## Ionisation energy, electron affinity and band gap of films with (010) faces

Below are 8 films with (010) faces. Their ionisation energy, electron affinity and band gap were calculated with LDA. The program was GPAW 26.7.0. The structures used here come from an earlier relaxation with PBE.

| crystal | crystal structure | film | ionisation energy (eV) | electron affinity (eV) | band gap (eV) |
|---|---|---|---|---|---|
| AlH3(010) | Pnnm | 3.7 Å | 6.11 | 3.254 | 2.86 |
| Ge3TeSeS(010) | Cm | 8.0 Å | 5.08 | 4.135 | 0.95 |
| Ge2Sn2Te3Se(010) | Cm | 10.8 Å | 4.96 | 4.377 | 0.59 |
| ZnCdHgTe3(010) | Imm2 | 4.6 Å | 5.48 | 3.985 | 1.49 |
| HfO2(010) | Pca2_1 | 5.0 Å | 7.62 | 4.309 | 3.31 |
| SiGe(010) | Amm2 | 5.9 Å, H-capped | 4.80 | 3.490 | 1.31 |
| ZnBe3TeSe2S(010) | Cm | 7.6 Å | 6.28 | 4.282 | 2.00 |
| TiO2(010) | Pbca | 13.9 Å | 8.07 | 5.993 | 2.07 |

The highest ionisation energy in the table belongs to TiO2(010), at 8.07 eV. The lowest belongs to SiGe(010), at 4.80 eV. Crystals with a larger band gap mostly have a higher ionisation energy as well. An exception is AlH3(010). Its band gap of 2.86 eV is larger than the 2.00 eV of ZnBe3TeSe2S(010). Its ionisation energy of 6.11 eV is lower than the 6.28 eV of ZnBe3TeSe2S(010). Group the crystals by whether they contain germanium. There are 3 that do, with a mean ionisation energy of 4.95 eV. The others have a mean ionisation energy of 6.71 eV.